SIESTA calculations with vdW-DF-cx gave the effective hole mass, band gap and effective electron mass of the 9 crystals that contain aluminium set out in the table. The crystal structures had been relaxed beforehand with r2SCAN. The mean atomic mass is not a calculated result. It follows directly from the formula.

```
crystal	hole mass (mₑ)	mean atomic mass (u)	band gap (eV)	electron mass (mₑ)
AlAu2BiO4 (P-3m1)	0.459	86.74	0.45	0.3
Al2GaInSbAs3 (P1)	0.120	73.13	0.45	0.1
AlIn2As2P (Cm)	0.127	72.91	0.69	0.1
Al3SbAs2 (P3m1)	0.278	58.76	0.63	0.3
Al2GaInSbP3 (P1)	0.229	56.65	0.72	0.1
LuSc2AlO6 (P-6m2)	1.148	38.79	3.38	0.6
YAlO3 (Imma)	0.985	32.78	4.32	0.8
Sc3Al2InN6 (Cm)	0.602	32.31	1.23	0.5
ScAlN2 (Cm)	0.466	24.99	0.73	0.3
```

On the whole, crystals with a larger effective electron mass also have a larger effective hole mass. The tendency is not without exceptions. Compare YAlO3 and LuSc2AlO6. Although YAlO3 has the larger effective electron mass (0.8 mₑ, with 0.6 mₑ for LuSc2AlO6), its effective hole mass is smaller, at 0.985 mₑ against 1.148 mₑ. Of the crystals listed, LuSc2AlO6 has the largest effective hole mass, at 1.148 mₑ, whilst Al2GaInSbAs3 has the smallest, at 0.120 mₑ.

A caution: some of these crystals exist only on paper, and calculations like these cannot show whether they can be made.